**Calculated elastic constant C12, Debye temperature and mean nearest-neighbour distance for crystals that contain zinc**

This entry collects elastic constant C12, Debye temperature and mean nearest-neighbour distance of 13 crystals that contain zinc, each obtained with MACE-MPA-0 in MACE.

```
crystal	structure	C12 (GPa)	elastic Debye temperature (K)	mean nearest-neighbour distance (Å)
TiZn2GeO6	R3	146.0	587.63	1.92
Sc2ZnO4	spinel	124.6	586.23	2.07
ZnO	rock salt	153.1	489.97	2.17
MgZnIn4O8	F-43m	102.8	425.03	2.09
ZnIn2O4	spinel	105.7	419.53	2.10
Zn2Ni5Cu	I4/mmm	65.3	401.28	2.53
ZrZnSi	P-62m	87.1	400.93	2.59
LaZn2SbO6	R-3	104.9	389.76	2.06
Zn3CdO4	P-4m2	63.8	334.74	2.04
NaZnP	P4/nmm	24.0	323.68	2.67
Zn2CdO3	P6_3mc	87.0	315.71	2.03
Mg2Zn2TeSe3	R3m	31.4	232.98	2.57
ZnAlAu	half-Heusler	80.4	178.84	2.63
```

In general, the Debye temperature is higher where the elastic constant C12 is higher. ZnAlAu and NaZnP go against this tendency: ZnAlAu has the higher elastic constant C12 (80.4 GPa against 24.0 GPa), yet its Debye temperature is lower (178.84 K against 323.68 K). LaZn2SbO6 and Zn2Ni5Cu likewise break the trend. The elastic constant C12 of LaZn2SbO6 is higher, at 104.9 GPa compared with 65.3 GPa, whereas its Debye temperature is lower: 389.76 K against 401.28 K for Zn2Ni5Cu. The Debye temperature of TiZn2GeO6, 587.63 K, is the highest Debye temperature listed, while that of ZnAlAu, 178.84 K, is the lowest Debye temperature. The 8 crystals that contain oxygen have a mean Debye temperature of 443.57 K, the others one of 307.54 K.

Some of these crystals exist only on paper. Calculations of this kind leave open whether they can be made.